Listed below are 11 zinc vacancies. For each, the outward shift of the neighbours and maximum shift of a host atom were obtained by calculation with Stillinger-Weber in LAMMPS.

```
crystal,crystal structure,defect,mean outward shift of neighbours (Å),max. shift of a host atom (Å)
Zn5Te3Se2,R3m,"Zn vacancy (site 1 of 5), cell of 29 atoms",0.102,0.144
Zn3SeS2,R3m,"Zn vacancy (site 1 of 6), cell of 35 atoms",-0.035,0.036
Zn6Te5S,P-4m2,"Zn vacancy (site 2 of 3), cell of 23 atoms",-0.386,0.394
Zn3CdS4,P3m1,"Zn vacancy (site 2 of 3), cell of 31 atoms",-0.323,0.338
Zn5Se2S3,Cm,"Zn vacancy (site 5 of 5), cell of 29 atoms",-0.327,0.338
Zn4Te3S,P-43m,"Zn vacancy, cell of 31 atoms",-0.208,0.359
ZnCd2Se2S,Imm2,"Zn vacancy, cell of 29 atoms",-0.050,0.287
ZnS,I-4m2,"Zn vacancy, −1.2% biaxial strain in the (001) plane, cell of 31 atoms",-0.321,0.321
Zn2TeS,P3m1,"Zn vacancy (next to 3 S and 1 Te), cell of 35 atoms",0.159,0.244
CdZnS2,P3m1,"Zn vacancy (site 2 of 2), cell of 31 atoms",-0.212,0.668
Zn3TeSeS,P3m1,"Zn vacancy (next to 4 Te), cell of 35 atoms",-0.370,0.452
```

A larger outward shift of the neighbours goes, as a rule, with a smaller maximum shift of a host atom. The tendency does not hold for the Zn vacancy in CdZnS2 and the Zn vacancy in Zn5Se2S3. With an outward shift of the neighbours of -0.212 Å, the Zn vacancy in CdZnS2 exceeds the Zn vacancy in Zn5Se2S3 (-0.327 Å), but the maximum shift of a host atom of the Zn vacancy in CdZnS2, 0.668 Å, is larger than that of the Zn vacancy in Zn5Se2S3, 0.338 Å. Another case of this kind concerns the Zn vacancy in Zn4Te3S and the Zn vacancy in ZnS. Although the outward shift of the neighbours of the Zn vacancy in Zn4Te3S (-0.208 Å) is larger than that of the Zn vacancy in ZnS (-0.321 Å), the maximum shift of a host atom of the Zn vacancy in Zn4Te3S, 0.359 Å, is larger than the 0.321 Å found for the Zn vacancy in ZnS. With respect to the outward shift of the neighbours, the extremes are the Zn vacancy in Zn2TeS at 0.159 Å and the Zn vacancy in Zn6Te5S at -0.386 Å.